## Crystals with the zinc-blende structure: band gaps

This table gives the band gaps of 11 crystals with the zinc-blende structure. The values come from r2SCAN+rVV10 calculations run in the unnamed code. Unlike the other columns, the mean atomic mass is fixed by the formula.

| crystal | mean atomic mass (u) | band gap (eV) |
|---|---|---|
| LiCl | 21.20 | 6.68 |
| GaSb | 95.74 | 0.51 |
| LiH | 3.97 | 4.68 |
| PbTe | 167.40 | 0.71 |
| PbS | 119.63 | 0.89 |
| KI | 83.00 | 4.37 |
| BeS | 20.54 | 3.52 |
| RbBr | 82.69 | 4.53 |
| BaTe | 132.47 | 2.84 |
| AlAs | 50.95 | 1.75 |
| NaH | 12.00 | 4.00 |

The largest value of the band gap is 6.68 eV, for LiCl. The smallest is 0.51 eV, for GaSb. The band gap and the mean atomic mass tend to move in opposite directions. Where the band gap is larger, the mean atomic mass is mostly lower. RbBr and BeS go against this tendency. RbBr has the larger band gap of the two (4.53 eV against 3.52 eV). Yet its mean atomic mass is higher (82.69 u against 20.54 u). Likewise, LiCl runs against the tendency when compared with NaH. Its band gap of 6.68 eV is larger than the 4.00 eV of NaH. Its mean atomic mass of 21.20 u is higher than the 12.00 u of NaH.